Calculated work function and density of states near the Fermi level of films with (10-10) faces

Below are 16 films with (10-10) faces with their work function and density of states near the Fermi level. The values come from calculations with LDA, run in CP2K. The structures come from an earlier relaxation with PBEsol.

```
crystal           crystal structure                    film  work function (eV)  DOS within 0.2 eV of the Fermi level (states/eV per atom)
Ni2P(10-10)                   P-62m                  10.1 Å                 5.1                                                      0.561
Zr3AsN2(10-10)                    –  8 Å, As at the surface                 5.1                                                      0.474
Ni3Mo2P(10-10)             P6_3/mmc                  12.2 Å                 5.0                                                      1.079
Fe5Si2Ge3(10-10)                  –  7 Å, Si at the surface                 4.8                                                      0.726
NiBi(10-10)               NiAs type                   3.6 Å                 4.8                                                      1.342
CrTe(10-10)               NiAs type                   7.0 Å                 4.6                                                      0.457
FeSn(10-10)                  P6/mmm                   7.5 Å                 4.5                                                      0.921
Al3CoNi2(10-10)               P-3m1                  14.0 Å                 4.5                                                      0.621
ZnNiSn2(10-10)                P-3m1                   3.6 Å                 4.5                                                      0.680
Ti3CN2(10-10)                 P-3m1                   5.2 Å                 4.1                                                      0.505
TiCoSi(10-10)                 P-62m                  20.6 Å                 4.0                                                      0.864
Zr2AlN(10-10)              P6_3/mmc                  14.0 Å                 4.0                                                      0.611
Ti2Ga(10-10)               P6_3/mmc                  15.5 Å                 4.0                                                      1.400
Zr3CN2(10-10)                 P-3m1                   5.6 Å                 3.9                                                      0.513
MnAl2Si(10-10)             P6_3/mmc                   3.4 Å                 3.5                                                      0.380
CsY(10-10)                        –  8 Å, Cs at the surface                 2.4                                                      1.610
```

The density of states near the Fermi level is highest for CsY(10-10) (1.610 states/eV per atom) and lowest for MnAl2Si(10-10) (0.380 states/eV per atom). In this table, the work function does not follow the density of states near the Fermi level in any clear way. Mean density of states near the Fermi level of the 4 crystals that contain nitrogen: 0.526 states/eV per atom. Mean density of states near the Fermi level of the others: 0.887 states/eV per atom.